For 8 crystals that contain thallium, the net spin moments per atom were calculated in FLEUR MaX-R8.1 at the LDA level and are listed in the table. Structures come from an earlier relaxation with PBEsol. Only the mean atomic mass is not a calculated value. It is derived from the formula.

| crystal | net moment per atom (μB) | mean atomic mass (u) |
|---|---|---|
| CeTl3F6 (Fm-3m) | 0.07 | 86.7 |
| TlFeCo2 (Heusler) | 1.28 | 94.5 |
| DyTl2CuCl6 (Fm-3m) | 0.50 | 84.8 |
| CrTlTe2 (P4/mmm) | 1.04 | 127.9 |
| TlFe3Te3 (P6_3/m) | 0.85 | 107.8 |
| EuTl2 (P6_3/mmc) | 2.33 | 186.9 |
| GdZnTl (P6_3/mmc) | 2.41 | 142.3 |
| SrEuTl4 (P-6m2) | 1.17 | 176.2 |

The mean atomic mass and the net spin moment per atom tend to rise together: where the mean atomic mass is higher, the net spin moment per atom is usually larger. CrTlTe2 goes against this tendency. Its mean atomic mass is higher than that of TlFeCo2 (127.9 u against 94.5 u), yet its net spin moment per atom is smaller (1.04 μB against 1.28 μB). At the two ends of the net spin moment per atom range are GdZnTl, with 2.41 μB, and CeTl3F6, with 0.07 μB.